## Calculated band gap and ionisation energy for films that contain indium

Here, 9 films that contain indium are listed with their band gap and ionisation energy. Each value was computed with rSCAN in VASP. A relaxation with PBE was done first. The calculations here use the resulting structures.

\begin{tabular}{lrrrr}
\hline
crystal & crystal structure & film & band gap (eV) & ionisation energy (eV) \\
\hline
Al2InAs2P(100) & Imm2 & 4.1 Å & 2.167 & 5.85 \\
GaInBiAs(11-20) & R3m & 8.9 Å & 0.687 & 4.69 \\
In2Si2O7(110) & C2/m & 15.7 Å & 2.735 & 7.65 \\
In2BiSb(11-20) & – & 7 Å, Bi at the surface & 0.367 & 4.61 \\
KInTe2(101) & I4/mcm & 5.7 Å & 2.087 & 4.73 \\
InN(10-10) & wurtzite & 6.2 Å & 0.778 & 5.44 \\
Ga3In2As5(100) & Imm2 & 8.4 Å & 1.236 & 5.24 \\
YInN2(100) & P4/nmm & 8.6 Å & 0.146 & 3.94 \\
In6BiSb3As2(11-20) & – & 7 Å, As at the surface & 0.526 & 4.96 \\
\hline
\end{tabular}

Among these crystals, the ionisation energy is highest for In2Si2O7(110), with 7.65 eV. It is lowest for YInN2(100), with 3.94 eV. The columns for ionisation energy and band gap show a trend. The band gap mostly increases as the ionisation energy increases. The trend does not hold for InN(10-10) and KInTe2(101). InN(10-10) has an ionisation energy of 5.44 eV, while KInTe2(101) has 4.73 eV. However, InN(10-10) has a band gap of 0.778 eV, which is smaller than the 2.087 eV of KInTe2(101).